**Crystals of space group Pmc2_1: degree of spin polarisation near the Fermi level and net spin moment per atom**

Below, 7 crystals of space group Pmc2_1 with their degree of spin polarisation near the Fermi level and net spin moment per atom, each value calculated at the PBEsol level in Quantum ESPRESSO.

```
crystal  degree of spin polarisation (%)  net moment per atom (μB)
Fe2CS                               3.40                     0.150
Fe2TeC                             47.08                     0.236
V2SiGe                             20.83                     0.252
FeCoB2                             65.57                     0.259
Mn2AsP                             52.88                     0.748
CdCoO2                             88.08                     0.774
MnFeB2                             61.88                     0.783
```

Net spin moment per atom ranges from 0.150 μB for Fe2CS to 0.783 μB for MnFeB2. Crystals with a larger net spin moment per atom tend to have a higher degree of spin polarisation near the Fermi level as well, though not without exceptions. Compare V2SiGe with Fe2TeC: net spin moment per atom 0.252 μB against 0.236 μB, so V2SiGe has the larger net spin moment per atom. Its degree of spin polarisation near the Fermi level, 20.83 %, is still lower than the 47.08 % of Fe2TeC.